Crystals of space group P-6m2: minimum optical phonon frequency and formation energy

The values below are calculated with MACE-MPA-0 in MACE and cover the minimum optical phonon frequency and formation energy of 11 crystals of space group P-6m2.

| crystal | min. optical phonon at Γ (cm⁻¹) | formation energy (eV/atom) |
|---|---|---|
| Cr6CoCu | -75 | 0.2797 |
| CoBC | -166 | 0.2685 |
| PtRu5 | 69 | 0.0251 |
| AgAu2Sn | 64 | -0.0300 |
| NiPdRu2Si2 | -138 | -0.3134 |
| PdPtRu2Si2 | -120 | -0.3152 |
| LiLa2ZnTl2 | -48 | -0.3525 |
| Nb3SiC2N2 | -302 | -0.3604 |
| CaAlGe | -69 | -0.4383 |
| BaCaZn2Ge2 | 63 | -0.4965 |
| ScAlN2 | -100 | -1.4741 |

The highest minimum optical phonon frequency belongs to PtRu5, with 69 cm⁻¹. At the other end, the minimum optical phonon frequency of Nb3SiC2N2 is lowest, with -302 cm⁻¹. We find no clear connection between the minimum optical phonon frequency and the formation energy of these crystals. Crystals that contain silicon, 3 in number, reach a mean minimum optical phonon frequency of -187 cm⁻¹, while the others reach -33 cm⁻¹. A negative frequency in this table stands for an imaginary mode and indicates that the crystal is not stable in the structure considered. The results do not reveal which of these crystals can be produced. Several of them remain purely theoretical.